### Table of distance to the site's neighbours and maximum gap near the Fermi level for point defects in crystals that contain scandium

The following table contains calculated values: the distance to the site's neighbours and maximum gap near the Fermi level of 11 point defects in crystals that contain scandium, obtained with PBEsol in the unnamed plane-wave code.

```
crystal    crystal structure                             defect  mean distance to neighbours (Å)  max. gap near the Fermi level (eV)
ScTaO4                  P2/c                           12.5% Hf                             2.08                                4.09
Sc2Ge2O7                C2/m         Ga-doped, cell of 33 atoms                             1.83                                4.02
LuScSi2O7                 C2          P-doped, cell of 33 atoms                             2.17                                2.54
ScNbO4                  P2/c                              25% V                             1.91                                2.46
ScN              zinc blende         Cd-doped, cell of 32 atoms                             2.25                                2.34
ScGaN2                  R-3m                             25% Ca                             2.29                                1.57
KMgScN2                P-4m2         In-doped, cell of 40 atoms                             2.19                                1.31
ScSiSe3                    –  Ge-doped, sheet, cell of 40 atoms                             2.36                                1.12
Y3Sc2InN6               P3m1         Sr-doped, cell of 36 atoms                             2.51                                0.56
BaScCuSe3               Cmcm                             25% Pb                             2.80                                0.55
Sc6InN7                 C2/m          O-doped, cell of 28 atoms                             2.30                                0.50
```

On the whole, the crystals with the larger maximum gap near the Fermi level are those with the smaller distance to the site's neighbours. An exception is Sr-doped Y3Sc2InN6. Its maximum gap near the Fermi level of 0.56 eV exceeds the 0.50 eV of O-doped Sc6InN7, but its distance to the site's neighbours, 2.51 Å, is larger than that of O-doped Sc6InN7, 2.30 Å. Separating the 4 crystals that contain oxygen from the others gives mean maximum gaps near the Fermi level of 3.28 eV and 1.14 eV, respectively. The maximum gap near the Fermi level is largest for ScTaO4 with 12.5% Hf, at 4.09 eV, and smallest for O-doped Sc6InN7, at 0.50 eV.